Table of calculated Young's modulus, Poisson's ratio, density and transverse speed of sound for crystals that contain bismuth

Calculations with HSE06 in VASP were carried out for 10 crystals that contain bismuth. The table gives the resulting Young's modulus, Poisson's ratio, density and transverse speed of sound.

<table>
<tr><th>crystal</th><th>Young's modulus (GPa)</th><th>Poisson's ratio</th><th>density (g/cm³)</th><th>transverse speed of sound (km/s)</th></tr>
<tr><td>NbRuBi (half-Heusler)</td><td>162</td><td>0.346</td><td>11.065</td><td>2.33</td></tr>
<tr><td>Bi2O3 (P-3m1)</td><td>79</td><td>0.400</td><td>10.176</td><td>1.66</td></tr>
<tr><td>GaWBiO6 (P312)</td><td>172</td><td>0.312</td><td>8.104</td><td>2.84</td></tr>
<tr><td>YBiO3 (P-3m1)</td><td>100</td><td>0.383</td><td>8.007</td><td>2.12</td></tr>
<tr><td>YBiO3 (P3m1)</td><td>114</td><td>0.344</td><td>7.941</td><td>2.31</td></tr>
<tr><td>GaBiTeO6 (P312)</td><td>181</td><td>0.302</td><td>7.228</td><td>3.10</td></tr>
<tr><td>GaBiSeO6 (P312)</td><td>191</td><td>0.300</td><td>6.986</td><td>3.24</td></tr>
<tr><td>GaBiSO6 (P312)</td><td>202</td><td>0.305</td><td>6.710</td><td>3.40</td></tr>
<tr><td>NaBeBi (P6_3/mmc)</td><td>55</td><td>0.217</td><td>5.401</td><td>2.05</td></tr>
<tr><td>Li2Mg2BiAs (P-4m2)</td><td>75</td><td>0.205</td><td>4.270</td><td>2.69</td></tr>
</table>

- Of the crystals in the table, NbRuBi has the highest density at 11.065 g/cm³, and Li2Mg2BiAs the lowest at 4.270 g/cm³.
- There is a general tendency for the density to be higher in crystals with a higher Poisson's ratio.
- The tendency does not hold for Bi2O3 and NbRuBi: with 0.400 the Poisson's ratio of Bi2O3 is higher than the 0.346 of NbRuBi, while the density of Bi2O3, 10.176 g/cm³, is lower than that of NbRuBi, 11.065 g/cm³.
- NbRuBi and YBiO3 (P3m1) have nearly the same Poisson's ratio (0.346 and 0.344), yet their densities differ clearly, at 11.065 g/cm³ and 7.941 g/cm³.
- The sequence GaBiSO6 6.710 g/cm³, GaBiSeO6 6.986 g/cm³, GaBiTeO6 7.228 g/cm³ replaces one element by the next heavier member of its group, and the density increases at every step.